## Distance to the site's neighbours and change in volume per atom of point defects in crystals that contain tin

The values below are calculated, not measured. They give the distance to the site's neighbours and change in volume per atom of 8 point defects in crystals that contain tin, from PBEsol runs in the unnamed plane-wave code.

```
crystal     crystal structure                      defect  mean distance to neighbours (Å)  change in volume (%)
CuPd2Sn                  Pmmm                    6.25% Au                             2.83                 0.673
SnSe                rock salt                    6.25% Bi                             2.98                 0.484
MgZnSn2O6                  R3  Sb-doped, cell of 40 atoms                             2.05                 0.952
GeSn4Te4Se                 Cm  In-doped, cell of 30 atoms                             3.14                −0.686
Cu2ZnSnS4               I-42m                      20% Hf                             2.41                −0.240
Sn5Se7                   C2/m                      20% Bi                             2.86                 1.380
IrSnSe                 P2_1/c  Sb-doped, cell of 36 atoms                             2.65                 0.124
MgAu2Sn2Pb                R3m                    12.5% Ge                             2.66                −1.181
```

Sn5Se7 with 20% Bi has the largest change in volume per atom in the table, 1.380 %. MgAu2Sn2Pb with 12.5% Ge has the smallest, −1.181 %. In this table, the distance to the site's neighbours and the change in volume per atom show no clear relation. The distance to the site's neighbours is almost equal for Sb-doped IrSnSe (2.65 Å) and MgAu2Sn2Pb with 12.5% Ge (2.66 Å). The change in volume per atom is not: 0.124 % for Sb-doped IrSnSe, −1.181 % for MgAu2Sn2Pb with 12.5% Ge.